The minimum direct gaps shown for these 10 crystals that contain aluminium come from LAK calculations run in VASP 6.6.1. Relaxation of the crystal structures was done first, with PBEsol. Mean atomic masses come from the chemical formulas, not from the calculations.

| crystal | minimum direct gap (eV) | mean atomic mass (u) |
|---|---|---|
| Al3GaInSb5 (Imm2) | 1.2 | 87.4 |
| Al4SbAs2P (Pm) | 1.4 | 51.3 |
| Al2GaSb3 (Cc) | 1.5 | 81.5 |
| HgAl2Se4 (I-4) | 2.3 | 81.5 |
| AlGa3Cu4O8 (P-3m1) | 2.6 | 38.6 |
| AlInP2 (R3m) | 2.7 | 50.9 |
| AlGa2InO6 (Cm) | 3.5 | 37.7 |
| ScAlGa2N4 (P-42m) | 3.8 | 33.4 |
| AlB2N3 (I-4m2) | 4.6 | 15.1 |
| Al3BN4 (Pm) | 5.3 | 18.5 |

The mean atomic mass mostly falls as the minimum direct gap rises across the table. HgAl2Se4 has a larger minimum direct gap than Al4SbAs2P (2.3 eV against 1.4 eV). Its mean atomic mass, at 81.5 u, is nevertheless higher than the 51.3 u of Al4SbAs2P. Of the crystals listed, Al3BN4 has the largest minimum direct gap, at 5.3 eV, and Al3GaInSb5 the smallest, at 1.2 eV. A mean minimum direct gap of 4.6 eV holds for the 3 crystals that contain nitrogen, and one of 2.2 eV for the others.